### Densities of states near the Fermi level for crystals of space group P-3m1 that contain silicon: calculated values

We computed densities of states near the Fermi level with PBE in FLEUR for 7 crystals of space group P-3m1 that contain silicon, and the table gives the results. Before these calculations, the crystal structures were relaxed with a different method, LDA. Unlike the other columns, the mean atomic mass needs no calculation, since the formula fixes it.

```
crystal	DOS within 0.2 eV of the Fermi level (states/eV per atom)	mean atomic mass (u)
Co2RuSi6	0.33	43
Co2PdSi6	0.26	44
Tl2PdSi2	0.34	114
Ta3SiC2	0.45	99
Ta3SiGe2	0.65	119
Al2PdSi2	0.30	43
Co2IrSi6	0.31	53
```

If you compare crystals two at a time, the one with the higher mean atomic mass mostly also has the higher density of states near the Fermi level. The tendency does not hold for Co2PdSi6 compared with Co2RuSi6. Although the mean atomic mass of Co2PdSi6 is higher, at 44 u against 43 u, its density of states near the Fermi level of 0.26 states/eV per atom is lower than the 0.33 states/eV per atom of Co2RuSi6. If we split the table, the 3 crystals that contain palladium average 0.30 states/eV per atom in density of states near the Fermi level, the remaining ones 0.43 states/eV per atom.